**Calculated band gap, electron affinity and ionisation energy for films with (100) faces**

Using SIESTA 5.4.2 with PBE+D3(BJ), band gap, electron affinity and ionisation energy were calculated for 8 films with (100) faces. The table gives the results. Structures used here were first relaxed at the PBEsol level.

```
crystal         crystal structure    film  band gap (eV)  electron affinity (eV)  ionisation energy (eV)
Ba2CaB2O6(100)               C2/m   4.2 Å          2.528                    0.67                   3.193
RbGeCl3(100)               P2_1/m  10.9 Å          3.809                    1.93                   5.742
BaLa2Cl8(100)                C2/m   8.4 Å          3.968                    3.25                   7.216
SiGeN2O(100)                 P2_1  19.2 Å          3.024                    3.72                   6.740
AlGa2As3(100)                Imm2  10.1 Å          0.818                    4.17                   4.990
Al5As2P3(100)                Imm2   7.9 Å          1.311                    4.17                   5.485
Al2GaAs3(100)               I-4m2  10.1 Å          0.771                    4.30                   5.072
GeO2(100)                  rutile  11.1 Å          1.923                    6.25                   8.174
```

Broadly, where the electron affinity is larger, the band gap is smaller. Compare BaLa2Cl8(100) with Ba2CaB2O6(100). The electron affinity of BaLa2Cl8(100) is 3.25 eV, that of Ba2CaB2O6(100) 0.67 eV, and yet the band gap of BaLa2Cl8(100) (3.968 eV) is larger than that of Ba2CaB2O6(100) (2.528 eV).